None of the numbers below were measured. The net spin moments per atom outside the frozen 4f shells of these 9 crystals that contain cobalt were calculated with PBE in VASP 6.6.1. Unlike the other properties, the mean atomic mass needs no calculation beyond simple arithmetic, since it comes straight from the formula.

| crystal | structure | mean atomic mass (u) | net moment per atom, without frozen 4f (μB) |
|---|---|---|---|
| Er3Zn10Co | Immm | 87 | 0.00 |
| HoCo2SiB | Cmcm | 64 | 0.00 |
| Ho2CoSi2 | C2/m | 89 | 0.01 |
| Tm2Al2Co15 | R-3m | 67 | 1.03 |
| ErCo3Si2 | Imma | 67 | 0.00 |
| Ho2InCo2 | Pbam | 113 | 0.00 |
| Nd2Co2Pt6As | Amm2 | 150 | 0.30 |
| Nd3Al6Fe2Co | R-3m | 64 | 0.42 |
| Nd3Co3Bi4 | I-43d | 145 | 0.34 |

Among the 3 crystals that contain silicon, the mean net spin moment per atom outside the frozen 4f shells is 0.00 μB. The remaining crystals average 0.35 μB. There is no clear trend linking mean atomic mass and net spin moment per atom outside the frozen 4f shells among these crystals.